For 6 crystals that contain zinc, I calculated the maximum atomic spin moment, mean nearest-neighbour distance and degree of spin polarisation near the Fermi level with LDA in VASP. The results are in the table below.

| crystal | structure | max. spin moment of an atom (μB) | mean nearest-neighbour distance (Å) | degree of spin polarisation (%) |
|---|---|---|---|---|
| TmZn | CsCl type | 1.2 | 2.98 | 88.99 |
| MnZnTe2 | R3m | 4.0 | 2.62 | 45.07 |
| CeZnSbO | P4/nmm | 0.9 | 2.51 | 93.10 |
| ZnFe3 | Cu3Au type | 1.9 | 2.49 | 26.34 |
| Mn6ZnInN2 | P4/mmm | 1.1 | 2.02 | 14.01 |
| Mn6ZnGeC2 | P4/mmm | 1.5 | 2.01 | 18.30 |

The degree of spin polarisation near the Fermi level and the mean nearest-neighbour distance tend to rise together: crystals with a higher degree of spin polarisation near the Fermi level mostly show a larger mean nearest-neighbour distance. This does not hold for CeZnSbO and TmZn. The degree of spin polarisation near the Fermi level of CeZnSbO is higher, at 93.10 % against 88.99 %, but its mean nearest-neighbour distance is smaller, at 2.51 Å against 2.98 Å. The mean nearest-neighbour distance is largest for TmZn and smallest for Mn6ZnGeC2, at 2.98 Å and 2.01 Å.